# Change in volume per atom and distance to the site's neighbours of point defects in crystals that contain sulfur

The change in volume per atom and distance to the site's neighbours were calculated for 10 point defects in crystals that contain sulfur. The method is PW91. The program is SIESTA.

```
crystal,crystal structure,defect,change in volume (%),mean distance to neighbours (Å)
Zn2SeS,Pmn2_1,12.5% As,1.0,2.432
ZnS,Imm2,"12.5% P, +0.75% biaxial strain in the (110) plane",0.4,2.325
CdPb3S4,Pmmm,8.33% Sb,-0.2,2.858
Zn8SeS7,Pm,12.5% Al,2.1,2.344
LiCo2S2O2,Cm,25% P,8.1,2.269
CdZnS2,P3m1,"Al-doped, cell of 36 atoms",1.4,2.380
MgZn2Cd3S6,P3m1,"In-doped, cell of 36 atoms",1.1,2.606
Cd2SeS,P3m1,5.56% Ag,-0.5,2.633
Zn2HgS3,P6_3mc,"In-doped, cell of 36 atoms",0.9,2.587
Ni3S4,Fd-3m,8.33% Ga,2.1,2.426
```

The distance to the site's neighbours is largest for CdPb3S4 with 8.33% Sb (2.858 Å) and smallest for LiCo2S2O2 with 25% P (2.269 Å). The distance to the site's neighbours and the change in volume per atom tend to move in opposite directions. A larger distance to the site's neighbours mostly goes with a smaller change in volume per atom. One exception is In-doped MgZn2Cd3S6. It has a larger distance to the site's neighbours than ZnS with 12.5% P (2.606 Å against 2.325 Å), but a larger change in volume per atom (1.1 % against 0.4 %). Mean distance to the site's neighbours of the 4 crystals that contain cadmium: 2.619 Å. Mean distance to the site's neighbours of the others: 2.397 Å.